# Films with (010) faces: electron affinity, band gap and ionisation energy

Below are 12 films with (010) faces with their electron affinity, band gap and ionisation energy. Each value was computed in VASP at the HSE06 level. Before these calculations, the geometries were relaxed with PBE.

```
crystal           crystal structure    film  electron affinity (eV)  band gap (eV)  ionisation energy (eV)
Mg2TeS(010)                      Cm   4.3 Å                   2.785            3.8                   6.628
Ge2N2O(010)                  Cmc2_1   5.8 Å                   4.477            2.8                   7.234
GaIn2Sb2As(010)                Imm2   6.7 Å                   4.383            0.6                   4.965
Sc2BiN3(010)                   Immm   7.2 Å                   2.781            0.9                   3.723
Cd5Te3Se2(010)                   Cm   6.9 Å                   3.737            2.2                   5.956
AlGaIn2Sb4(010)                  Cm  11.4 Å                   3.840            1.2                   5.017
GeSnN2(010)                    Ima2  11.7 Å                   3.563            1.3                   4.823
TiO2(010)                      Pbca  13.9 Å                   5.036            3.8                   8.805
Ge2Sb2Te5(010)                   Cm  12.2 Å                   4.068            0.8                   4.839
ZrSiN2O(010)                     Cc  11.5 Å                   3.082            3.8                   6.855
LaBO3(010)                   P2_1/m   5.1 Å                   2.384            5.2                   7.630
Al2Ga2InAs5(010)                 Cm   8.2 Å                   3.786            1.8                   5.565
```

In most cases, where the band gap is larger, the ionisation energy is higher. Not all pairs follow the trend. Mg2TeS(010) has a larger band gap than Ge2N2O(010) (3.8 eV vs. 2.8 eV). Its ionisation energy is lower, though: 6.628 eV vs. 7.234 eV. Sc2BiN3(010) and GaIn2Sb2As(010) are another exception. Sc2BiN3(010) has the larger band gap, 0.9 eV against 0.6 eV. Yet its ionisation energy is lower, 3.723 eV against 4.965 eV. The ionisation energy spans from 3.723 eV for Sc2BiN3(010) to 8.805 eV for TiO2(010).